Calculated band gap and net spin moment per atom for crystals of space group P-1

CP2K calculations at the PBE level gave the band gap and net spin moment per atom of the 7 crystals of space group P-1 listed here. The structures were relaxed beforehand with PBEsol.

```
crystal     band gap (eV)  net moment per atom (μB)
V2CuO6              1.690                     0.111
NaMnO2              1.621                     0.000
Ta2NiO6             1.284                     0.222
Li2NiW2O8           1.270                     0.154
LiMnO2              1.249                     0.000
NaMn3CrO8           0.210                     0.000
Na2LiNi3O6          0.000                     0.250
```

There is no evident relation between net spin moment per atom and band gap in these data. Averaged over the 3 crystals that contain sodium, the band gap is 0.610 eV. The remaining crystals average 1.373 eV. The largest band gap belongs to V2CuO6, the smallest to Na2LiNi3O6.